**Calculated work function and mean nearest-neighbour distance of films with (100) faces that contain bismuth**

Calculated values of work function and mean nearest-neighbour distance are reported here for 15 films with (100) faces that contain bismuth. They were obtained with VASP at the PBEsol level.

```
crystal,crystal structure,film,work function (eV),mean nearest-neighbour distance (Å)
Au3Bi(100),Pmmn,6.8 Å,4.54,2.790
PtBi2(100),I4/mmm,10.2 Å,4.39,2.808
Bi2SO2(100),I4/mmm,5.7 Å,4.31,2.363
MnGaFeBi(100),Pmn2_1,6.2 Å,4.29,2.532
In5Bi3As2(100),–,"12 Å, As at the surface",4.26,2.877
In5Bi3P2(100),–,"12 Å, P at the surface",4.26,2.809
In5Bi2Sb3(100),–,"14 Å, Bi at the surface",4.25,3.010
InAg3Bi2(100),–,"7 Å, Bi at the surface",4.19,2.849
FeBiI(100),Pmn2_1,7.5 Å,4.18,2.514
InBi(100),–,"12 Å, Bi at the surface",4.12,3.081
InAgBi(100),Imm2,8.0 Å,4.08,2.866
CeBiS2O(100),P4/nmm,6.0 Å,3.95,2.535
CuBiTeO(100),P4/nmm,4.0 Å,3.78,2.263
LaBiSe2O(100),P4/nmm,6.2 Å,3.57,2.535
La2Bi(100),I4/mmm,6.9 Å,2.88,3.311
```

No clear relation between the work function and the mean nearest-neighbour distance is apparent in this table. Across the table, the mean nearest-neighbour distance is largest for La2Bi(100) (3.311 Å) and smallest for CuBiTeO(100) (2.263 Å).